Using VASP 6.6.1 with PBEsol, we calculated the transverse speed of sound, longitudinal speed of sound and effective electron mass of 15 crystals of three elements. The results are tabulated here.

| crystal | structure | transverse speed of sound (km/s) | longitudinal speed of sound (km/s) | electron mass (mₑ) |
|---|---|---|---|---|
| B2CS | I-42d | 8.3 | 12.792 | 0.354 |
| Si3GeO8 | R-3 | 6.2 | 10.592 | 0.381 |
| Sc3In2N5 | I4/mmm | 4.6 | 7.742 | 0.285 |
| Ga2Si2O7 | C2/m | 3.7 | 7.726 | 0.372 |
| TeSO6 | R-3 | 5.0 | 7.632 | 0.508 |
| TiZnO3 | C2/m | 3.0 | 6.261 | 1.429 |
| MgZn3O4 | Cm | 2.9 | 6.244 | 0.199 |
| CdSiP2 | I-42d | 3.2 | 5.838 | 0.337 |
| Li4Cl3F | Pm-3m | 3.5 | 5.821 | 0.500 |
| Hf2SN2 | P-3m1 | 3.0 | 5.475 | 0.433 |
| ZnSiAs2 | I-42d | 3.1 | 5.333 | 0.342 |
| CaTa2O6 | P-31m | 2.8 | 5.117 | 1.325 |
| SrCa2As2 | P-3m1 | 2.5 | 4.389 | 0.657 |
| Sn2CO6 | C2 | 1.7 | 3.238 | 0.301 |
| Cs3KH4 | Pm-3m | 1.6 | 2.621 | 0.508 |

Effective electron masses range from 0.199 mₑ for MgZn3O4 to 1.429 mₑ for TiZnO3. Within this table, effective electron mass gives little indication of longitudinal speed of sound.